**Comparing Grüneisen parameter, entropy at 298 K and longitudinal speed of sound in crystals that contain boron**

The table below collects the Grüneisen parameter, entropy at 298 K and longitudinal speed of sound for 10 crystals that contain boron, computed with PBEsol in VASP 6.6.1.

```
crystal,Grüneisen parameter at 300 K,entropy at 298 K (J/(K·mol of atoms)),longitudinal speed of sound (km/s)
InBP2 (R3m),0.643,23,5.730
NbV2B6 (R-3m),1.576,12,10.220
HfTiB4 (Pmmm),1.334,12,8.610
BPS4 (I-4),0.570,21,5.504
Mg3ScB8 (P6/mmm),1.275,11,10.997
CoW2B2 (Immm),1.774,20,6.701
Ta2NbB6 (R-3m),1.830,15,7.589
YCo3B2 (P6/mmm),1.555,22,7.285
GaBP2 (R3m),0.791,18,7.608
Lu2YB6 (R-3m),1.246,16,7.083
```

There's a trend here: go to a higher entropy at 298 K and the longitudinal speed of sound tends to be lower. Not every pair fits. With 22 J/(K·mol of atoms), YCo3B2 has a higher entropy at 298 K than CoW2B2 (20 J/(K·mol of atoms)), and still its longitudinal speed of sound of 7.285 km/s is higher than that of CoW2B2, 6.701 km/s. If we look down the longitudinal speed of sound column, Mg3ScB8 has the highest longitudinal speed of sound, 10.997 km/s, while BPS4 has the lowest longitudinal speed of sound, 5.504 km/s.